**Calculated formation energy and volume per atom for crystals of space group P2_1/c**

For 10 crystals of space group P2_1/c, the table gives the formation energy and volume per atom as calculated with rev-vdW-DF2 in Quantum ESPRESSO 7.5. Mean atomic masses come straight from the formula, not from the calculations.

| crystal | mean atomic mass (u) | formation energy (eV/atom) | volume per atom (Å³) |
|---|---|---|---|
| TlAuI4 | 151 | -0.499 | 40.3 |
| PdPtSe4 | 103 | -0.242 | 22.4 |
| AuCl3 | 76 | -0.405 | 26.3 |
| Ge2SeS | 64 | -0.323 | 22.2 |
| GeSeS | 61 | -0.298 | 25.9 |
| As2S3 | 49 | -0.224 | 23.0 |
| Ge3Cl8 | 46 | -0.872 | 24.3 |
| GeS2 | 46 | -0.397 | 24.2 |
| P2S3 | 32 | -0.249 | 22.0 |
| ZnC2S4 | 31 | 0.000 | 18.4 |

A higher formation energy mostly goes with a smaller volume per atom in this table. The tendency does not hold for AuCl3 and Ge3Cl8: AuCl3 has the higher formation energy, -0.405 eV/atom against -0.872 eV/atom, but a larger volume per atom, 26.3 Å³ against 24.3 Å³. The formation energy ranges from -0.872 eV/atom for Ge3Cl8 to 0.000 eV/atom for ZnC2S4.